This update covers 17 crystals that contain niobium, with the band gap and effective electron mass of each calculated with mBJ in VASP 6.6.1. For the geometry, we relied on structures relaxed earlier with PBEsol. Not every crystal in this list is known to be makeable, and calculations like these cannot tell us. Some exist only on paper.

```
crystal     structure  band gap (eV)  electron mass (mₑ)
KLiTaNbO6          R3          3.700               1.756
ScNbO4           Cmmm          2.959               0.949
NbGaO4           Cmmm          2.651               0.902
NbTlO4           Cmmm          2.398               0.425
NbAsO4           Cmmm          0.508               0.318
NbInSiGeO8      I-4m2          3.802               2.442
Li2NbAsO6          R3          4.181               1.711
NbBiO4           Cmmm          1.988               0.710
MgTaNbO6       P4_2nm          3.444               2.078
Ba2ScNbO6        Amm2          2.112               1.352
TaNbAg2O6        Amm2          2.339               1.721
KNaNb2O6           R3          3.079               0.858
K2NbBiO6        Fm-3m          1.124               0.252
Nb2O5            C2/c          3.315               1.361
LiTaNbHO6          R3          3.753               1.957
TaNbAg2O6         R-3          1.643               0.596
NaNbO3            R3c          3.487               1.060
```

As a rough rule here, the larger the effective electron mass, the larger the band gap. A case that breaks the pattern is MgTaNbO6 next to Li2NbAsO6. Its effective electron mass is larger, 2.078 mₑ compared with 1.711 mₑ, and still its band gap is smaller, 3.444 eV compared with 4.181 eV. Likewise, Ba2ScNbO6 has a larger effective electron mass than KNaNb2O6 (1.352 mₑ and 0.858 mₑ), while its band gap is smaller, with 2.112 eV for Ba2ScNbO6 and 3.079 eV for KNaNb2O6. Of the crystals in the table, NbInSiGeO8 has the largest effective electron mass, at 2.442 mₑ, and K2NbBiO6 the smallest, at 0.252 mₑ. If we take only the 3 crystals that contain lithium, their mean effective electron mass is 1.808 mₑ, while the rest of the table averages 1.073 mₑ.